**Computed Fermi velocity and density of states near the Fermi level for crystals of two elements**

We calculate Fermi velocity and density of states near the Fermi level for 8 crystals of two elements with r2SCAN+SOC, running VASP 6.6.1, and list the results below. The structures come from an earlier relaxation with PBEsol, a different method from the one used here. The mean atomic mass is not a calculated result. It follows directly from the formula.

| crystal | structure | mean Fermi velocity (×10⁵ m/s) | mean atomic mass (u) | DOS within 0.2 eV of the Fermi level (states/eV per atom) |
|---|---|---|---|---|
| Cd2Pt | antifluorite | 10.63 | 140 | 0.3 |
| Ga2Pt | antifluorite | 10.88 | 112 | 0.4 |
| Al2Pt | antifluorite | 9.82 | 83 | 0.4 |
| PtGe | zinc blende | 9.32 | 134 | 0.4 |
| Si2Sn | I4/mmm | 13.13 | 58 | 0.4 |
| LuTe | rock salt | 8.77 | 151 | 0.5 |
| LuTe | zinc blende | 5.57 | 151 | 0.5 |
| PdIr | R-3m | 3.95 | 149 | 1.2 |

Among these crystals, Si2Sn shows the highest Fermi velocity (13.13 ×10⁵ m/s), while PdIr shows the lowest (3.95 ×10⁵ m/s). The table shows the Fermi velocity mostly running against the density of states near the Fermi level: higher density of states near the Fermi level, lower Fermi velocity. Si2Sn and Cd2Pt do not fit the tendency. With the higher density of states near the Fermi level (0.4 states/eV per atom against 0.3 states/eV per atom), Si2Sn still has the higher Fermi velocity (13.13 ×10⁵ m/s against 10.63 ×10⁵ m/s).